Using Quantum ESPRESSO and the LDA method, we computed the band gap, density and volume per atom for 18 crystals that contain strontium, and the table gathers them in one place.

| crystal | band gap (eV) | density (g/cm³) | volume per atom (Å³) |
|---|---|---|---|
| SrP (P-62m) | 0.4 | 3.701 | 26.6 |
| SrPb3S4 (Pm-3m) | 0.2 | 6.933 | 25.1 |
| Sr2BrN (R-3m) | 1.7 | 4.896 | 22.8 |
| SrPtAs (P6_3/mmc) | 0.0 | 8.805 | 22.5 |
| SrAlAg2Sb (I4mm) | 0.0 | 6.776 | 22.2 |
| SrSi2 (P4_332) | 0.0 | 3.596 | 22.1 |
| SrZrTeO2 (P4/mmm) | 1.5 | 5.556 | 20.2 |
| SrHBr (P4/nmm) | 3.2 | 4.694 | 19.9 |
| Sr2ClF3 (Pn-3m) | 5.7 | 4.011 | 18.5 |
| Sr2ZrHfS2O4 (I4/m) | 2.6 | 5.833 | 16.3 |
| SrCN2 (R-3m) | 3.0 | 3.264 | 16.2 |
| SrGaSO2 (P4/mmm) | 0.0 | 5.054 | 14.5 |
| SrCO3 (R-3c) | 4.8 | 3.599 | 13.6 |
| SrAu2O4 (I4_1/a) | 1.7 | 9.668 | 13.4 |
| Sr2RuSnO6 (I4/m) | 0.0 | 6.646 | 12.3 |
| Sr2ZnMoO6 (Fm-3m) | 2.0 | 6.015 | 11.9 |
| SrCaVO4 (I4mm) | 0.0 | 4.869 | 11.8 |
| SrCaTi2O6 (P4/mmm) | 1.9 | 4.711 | 11.3 |

The volume per atom does not appear to follow the band gap in any clear way for this set of crystals. No crystal here exceeds SrP in volume per atom, which reaches 26.6 Å³, and none falls below SrCaTi2O6, at 11.3 Å³. If we separate the 9 crystals that contain oxygen from the rest, the mean volume per atom comes to 13.9 Å³ for that group and 21.8 Å³ for the others. These results say nothing about whether each crystal can be made in practice, and some of the crystals exist only as calculated structures.